# Formation energy, volume per atom and density in crystals of two elements

Below you find the formation energy, volume per atom and density of 7 crystals of two elements. None of these values were measured. They were calculated with PET-OMat-S in UPET. The average atomic mass is given for reference. It follows from the formula of each crystal.

```
crystal	formation energy (eV/atom)	volume per atom (Å³)	density (g/cm³)	mean atomic mass (u)
GaOs3 (Fm-3m)	0.4462	14.602	18.21	160.1
AuPt3 (Cu3Au type)	0.0519	16.132	20.13	195.6
MnFe3 (P-6m2)	0.0390	10.210	9.05	55.6
Ti3W (P2/m)	0.0043	16.659	8.16	81.9
HgPd (P4/mmm)	-0.1652	18.104	14.08	153.5
TiNi (P4/mmm)	-0.3569	13.559	6.52	53.3
Ca2Pb (antifluorite)	-0.5190	37.143	4.28	95.8
```

The density is highest for AuPt3. Its value is 20.13 g/cm³. The density is lowest for Ca2Pb. Its value is 4.28 g/cm³. There is a tendency in the table. Crystals with a higher density generally show a higher formation energy. It holds for most crystals, but not necessarily for all. Take AuPt3 and GaOs3 as a counterexample. Their density values are 20.13 g/cm³ and 18.21 g/cm³. Their formation energy values are 0.0519 eV/atom and 0.4462 eV/atom. So AuPt3 has the higher density, but its formation energy is lower.